Results for crystals that contain tantalum: volume per atom, elastic constant C11 and elastic constant C13

Below are calculated values of the volume per atom, elastic constant C11 and elastic constant C13 for 8 crystals that contain tantalum. The method is PET-OMAD-S, and the program is UPET.

| crystal | volume per atom (Å³) | C11 (GPa) | C13 (GPa) |
|---|---|---|---|
| TaW2Mo3N6 (P3m1) | 11.779 | 279 | 262 |
| TaWMo3N5 (P3m1) | 10.097 | 515 | 245 |
| Ta6CN2 (P312) | 13.246 | 426 | 189 |
| HfTaC2 (R-3m) | 11.503 | 483 | 180 |
| TiTaSiC (R3m) | 13.208 | 278 | 130 |
| HfTaC (R3m) | 14.796 | 292 | 98 |
| Rb3TaO8 (I-42m) | 16.517 | 63 | 20 |
| TaNbCu6S8 (P-42m) | 20.000 | 95 | 16 |

The volume per atom is largest for TaNbCu6S8, with 20.000 Å³. It is smallest for TaWMo3N5, with 10.097 Å³. The volume per atom and the elastic constant C13 tend to move in opposite directions. Where the volume per atom is larger, the elastic constant C13 is mostly lower. TaW2Mo3N6 does not fit the pattern when set beside TaWMo3N5. Its volume per atom is larger (11.779 Å³ against 10.097 Å³). Its elastic constant C13 is higher (262 GPa against 245 GPa).